For 10 films that contain silver, work function and net spin moment per atom were computed with PBEsol, using VASP, and are collected below. Structures were relaxed beforehand with PBE.

| crystal | crystal structure | film | work function (eV) | net moment per atom (μB) |
|---|---|---|---|---|
| Ag2Ru(111) | antifluorite | 10.8 Å | 4.923 | 0.67 |
| Fe2CoAg(110) | Pmmm | 8.6 Å | 4.763 | 1.84 |
| Li2TiAg3(110) | – | 13 Å, Ti at the surface | 4.108 | 0.10 |
| Ti3Ag(111) | Cu3Au type | 4.7 Å | 4.209 | 0.33 |
| Ti3TlAg2Ge3(10-10) | – | 12 Å, Tl at the surface | 3.629 | 0.00 |
| Ti3Ag2PdGe3(10-10) | – | 12 Å, Pd at the surface | 3.833 | 0.13 |
| TiAgGe(10-10) | – | 12 Å, Ag at the surface | 3.919 | 0.12 |
| Ti4Ag(10-10) | – | 13 Å, Ag at the surface | 4.415 | 0.20 |
| CoAg(11-20) | R-3m | 9.5 Å | 4.304 | 0.89 |
| Ti3ZnAg2Ge3(10-10) | – | 12 Å, Zn at the surface | 4.135 | 0.08 |

Sorting by work function roughly sorts by net spin moment per atom as well, with a larger work function usually meaning a larger net spin moment per atom. An exception is Ti3ZnAg2Ge3(10-10) against Ti3Ag2PdGe3(10-10). Its work function is larger (4.135 eV against 3.833 eV), yet its net spin moment per atom is smaller (0.08 μB against 0.13 μB). Those that contain titanium, 7 in number, average a net spin moment per atom of 0.14 μB. For the other crystals the mean is 1.13 μB.